Calculation setup: BLYP, code SIESTA 5.4.2. The table gives lattice parameter a, formation energy and maximum atomic spin moment for 7 crystals of space group R3.

<table>
<tr><th>crystal</th><th>a (Å)</th><th>formation energy (eV/atom)</th><th>max. spin moment of an atom (μB)</th></tr>
<tr><td>V3CrO6</td><td>5.06</td><td>−2.390</td><td>2.5</td></tr>
<tr><td>Mn3CrO6</td><td>5.09</td><td>−1.935</td><td>4.0</td></tr>
<tr><td>CrFe3O6</td><td>5.07</td><td>−1.687</td><td>3.8</td></tr>
<tr><td>Mn2CdSnO6</td><td>5.44</td><td>−1.561</td><td>4.0</td></tr>
<tr><td>Mn2FeSnO6</td><td>5.34</td><td>−1.539</td><td>4.4</td></tr>
<tr><td>Mn2CoSnO6</td><td>5.26</td><td>−1.484</td><td>4.1</td></tr>
<tr><td>Mn2NiSnO6</td><td>5.28</td><td>−1.473</td><td>4.2</td></tr>
</table>

The largest lattice parameter a in the table belongs to Mn2CdSnO6 (5.44 Å), the smallest to V3CrO6 (5.06 Å). Crystals with a larger maximum atomic spin moment tend to have a larger lattice parameter a as well, though not without exceptions. Compare Mn2NiSnO6 with Mn2CdSnO6: maximum atomic spin moment 4.2 μB against 4.0 μB, so Mn2NiSnO6 has the larger maximum atomic spin moment. Its lattice parameter a, 5.28 Å, is still smaller than the 5.44 Å of Mn2CdSnO6. 3 of the crystals contain chromium. Their mean lattice parameter a is 5.07 Å, compared with 5.33 Å for the rest.